**Crystals that contain hafnium compared by densities of states near the Fermi level**

The densities of states near the Fermi level of 11 crystals that contain hafnium were calculated with PBEsol, using GPAW, and are collected in the table. Structural relaxation had been carried out beforehand with PBE. The mean atomic mass needs no calculation beyond the formula itself.

| crystal | structure | DOS within 0.2 eV of the Fermi level (states/eV per atom) | mean atomic mass (u) |
|---|---|---|---|
| HfTiSi2 | P2_1/m | 0.28 | 71 |
| HfTa2C3 | Immm | 0.28 | 96 |
| HfTa2C3 | I4/mmm | 0.29 | 96 |
| HfTiSi4 | F222 | 0.35 | 56 |
| HfMoS5 | Pm | 0.42 | 62 |
| Hf4CN | Cmmm | 0.46 | 123 |
| HfNi2Si2 | I4/mmm | 0.53 | 70 |
| Hf2TaVSi4 | Pmmm | 0.54 | 88 |
| Hf2Ti2CN | Pm | 0.56 | 80 |
| HfTaO4 | P-4m2 | 0.67 | 71 |
| Hf2VWSi4 | Pmmm | 0.72 | 88 |

No consistent trend connects the density of states near the Fermi level with the mean atomic mass in the table.